The table below lists the density, refractive index, static permittivity and band gap of 10 crystals that contain indium, calculated with PBEsol in VASP.

```
crystal,density (g/cm³),long-wavelength refractive index,static relative permittivity,band gap (eV)
YInH6O6 (P-6),4.33,1.88,13.5,2.950
YInO3 (R3c),6.19,2.12,14.1,2.656
ScAlGaInN4 (Pm),5.05,2.51,11.4,1.799
ScGa2InO6 (P-3m1),5.82,2.12,17.9,2.133
K2AlInTe4 (I-42m),4.69,2.71,11.0,1.223
Sc2InCu3O6 (C2/m),5.23,2.41,12.2,1.803
Lu2InN3 (P-3m1),10.84,3.07,42.7,1.058
La2AlInO6 (R-3),6.94,2.19,33.8,4.142
Al2In2SeS3 (Pm),4.29,3.08,15.8,1.336
Be2InCuS4 (I-42m),3.90,2.63,9.6,1.651
```

At 3.08, the refractive index of Al2In2SeS3 is the highest listed here. The lowest value, 1.88, is that of YInH6O6. The band gap and the refractive index tend to move in opposite directions: a larger band gap usually comes with a lower refractive index. For La2AlInO6 (band gap 4.142 eV, refractive index 2.19) and YInO3 (band gap 2.656 eV, refractive index 2.12), the tendency fails: the larger band gap belongs to La2AlInO6, yet its refractive index is higher. The 5 crystals that contain oxygen have a mean refractive index of 2.14, and the others one of 2.80.